Listed below are 15 films that contain aluminium together with their ionisation energy and band gap, each obtained from a PBE+D4 calculation in CP2K 2026.2. Structural relaxation was carried out separately, with PBE, before the present calculations were run.

| crystal | crystal structure | film | ionisation energy (eV) | band gap (eV) |
|---|---|---|---|---|
| Al2CS(11-20) | R-3m | 9.6 Å | 4.8 | 0.2 |
| Al4SbAsP2(010) | Cm | 6.1 Å | 5.3 | 0.2 |
| AlGa4P5(100) | Imm2 | 5.8 Å | 5.6 | 0.6 |
| AlAs(110) | zinc blende | 10.1 Å | 5.4 | 0.8 |
| Al8BiSbAs4P2(11-20) | – | 8 Å, Bi at the surface | 5.1 | 0.9 |
| Al4SbAs2P(11-20) | – | 8 Å, Sb at the surface | 5.3 | 1.0 |
| Al8SbAs4P2N(11-20) | – | 8 Å, N at the surface | 5.3 | 1.2 |
| AlGaO3(001) | C2/m | 5.6 Å | 7.2 | 1.7 |
| AlGa3SbAs3(11-20) | P3m1 | 4.1 Å | 5.3 | 1.7 |
| Al2InAs2P(100) | Imm2 | 4.1 Å | 5.7 | 1.9 |
| Al4InAs2P3(010) | Cm | 4.0 Å | 5.9 | 2.1 |
| AlN(10-10) | wurtzite | 5.4 Å | 5.6 | 2.6 |
| LuAlO3(11-20) | R3c | 7.9 Å | 6.1 | 3.6 |
| Al2O3(10-11) | R-3c | 7.9 Å | 7.3 | 3.6 |
| AlHO2(110) | Pnma | 4.1 Å | 6.6 | 4.0 |

Among the crystals that contain oxygen, 4 in all, the mean band gap comes to 3.2 eV, whereas the other entries give a mean of 1.2 eV. Taken as a whole, the table suggests that a higher ionisation energy usually accompanies a larger band gap. Al8SbAs4P2N(11-20) and AlGa4P5(100) illustrate an exception: the band gap of Al8SbAs4P2N(11-20) (1.2 eV) is larger than that of AlGa4P5(100) (0.6 eV), but the ionisation energy of Al8SbAs4P2N(11-20) (5.3 eV) is lower than that of AlGa4P5(100) (5.6 eV).